# Calculated mean nearest-neighbour distance, density of states near the Fermi level and formation energy for crystals of space group Cmmm

Quantum ESPRESSO was used with PBE for all entries. The table holds mean nearest-neighbour distance, density of states near the Fermi level and formation energy. It covers 11 crystals of space group Cmmm.

| crystal | mean nearest-neighbour distance (Å) | DOS within 0.2 eV of the Fermi level (states/eV per atom) | formation energy (eV/atom) |
|---|---|---|---|
| Al3Sn | 3.01 | 0.47 | 0.174 |
| Al3In | 2.98 | 0.40 | 0.159 |
| Ag3Au | 2.91 | 0.27 | -0.039 |
| MgPd3 | 2.77 | 0.67 | -0.454 |
| TaMo | 2.76 | 0.73 | -0.096 |
| AgW | 2.70 | 0.69 | 0.664 |
| NbWSi4 | 2.66 | 0.26 | -0.406 |
| TaNb3N4 | 2.20 | 0.46 | -0.966 |
| Hf2Ti2CN | 2.16 | 0.54 | -0.976 |
| ZrTi3N4 | 2.14 | 0.43 | -1.702 |
| Mn2Co2N | 1.90 | 0.71 | -0.105 |

- AgW has the highest formation energy in the table, at 0.664 eV/atom. ZrTi3N4 has the lowest, at -1.702 eV/atom.
- The formation energy tends to follow the mean nearest-neighbour distance. Crystals whose mean nearest-neighbour distance is larger mostly have a formation energy that is higher.
- An exception is Ag3Au compared with AgW. Its mean nearest-neighbour distance is larger: 2.91 Å versus 2.70 Å. Its formation energy is lower: -0.039 eV/atom versus 0.664 eV/atom.
- 4 of the crystals contain nitrogen. Their mean formation energy is -0.937 eV/atom. For the others it is 0.000 eV/atom.